We calculate the surface energy and mean nearest-neighbour distance of 14 films with (100) faces that contain silicon with SevenNet-l3i5, using SevenNet 0.13.0, and collect the results below.

| crystal | crystal structure | film | surface energy (J/m²) | mean nearest-neighbour distance (Å) |
|---|---|---|---|---|
| CePt2Si2(100) | P4/nmm | 6.3 Å | 1.215 | 2.5648 |
| Ti2Si3Ge(100) | C2 | 6.4 Å | 1.538 | 2.5617 |
| CrWSi4(100) | C2/m | 15.3 Å | 1.477 | 2.5342 |
| ThOsSi3(100) | I4mm | 6.3 Å | 1.261 | 2.5170 |
| Cu2SiTe3(100) | Imm2 | 6.3 Å | 0.166 | 2.5072 |
| GdPdRuSi2(100) | I-4m2 | 8.2 Å | 1.403 | 2.5045 |
| TiMoSi2(100) | Pmn2_1 | 5.9 Å | 1.525 | 2.4951 |
| ThCoSi3(100) | I4mm | 12.4 Å | 1.152 | 2.4202 |
| NiPtSiGe(100) | Pmn2_1 | 5.3 Å | 1.244 | 2.3631 |
| LaFeSi(100) | P4/nmm | 4.0 Å | 1.106 | 2.3582 |
| ZrCo2Si2(100) | I4/mmm | 5.6 Å | 2.173 | 2.3413 |
| NiPtSi2(100) | Pmn2_1 | 5.3 Å | 1.510 | 2.3272 |
| Si3GeC2(100) | Imm2 | 6.2 Å | 1.158 | 1.9479 |
| SnSiO4(100) | Pmn2_1 | 5.9 Å | 0.570 | 1.7780 |

The surface energy gives no useful indication of the mean nearest-neighbour distance here. ZrCo2Si2(100) has the highest surface energy in the table, at 2.173 J/m², and Cu2SiTe3(100) the lowest, at 0.166 J/m².